Calculated values of effective electron mass and birefringence are given for 13 crystals that contain boron. The calculations used r2SCAN in the unnamed plane-wave code.

| crystal | electron mass (mₑ) | birefringence, extraordinary less ordinary index |
|---|---|---|
| AlAg2BS4 (I-4) | 0.25 | -0.098 |
| BAs (zinc blende) | 0.29 | 0.000 |
| BP (zinc blende) | 0.30 | 0.000 |
| LiMg4B3N6 (Im-3m) | 0.32 | 0.000 |
| BSb (zinc blende) | 0.33 | 0.000 |
| AlB3P4 (P-43m) | 0.33 | 0.000 |
| BN (wurtzite) | 0.41 | 0.035 |
| LiBS2 (I-42d) | 0.42 | 0.014 |
| Al2BN3 (P6_3mc) | 0.49 | -0.033 |
| BPO4 (I-4) | 0.56 | 0.007 |
| LiPbBO4 (I-4) | 0.61 | 0.078 |
| MgSnB2O6 (R-3) | 0.68 | -0.123 |
| SiBPN4 (R3) | 1.56 | -0.017 |

No clear link between the effective electron mass and the birefringence appears in these data.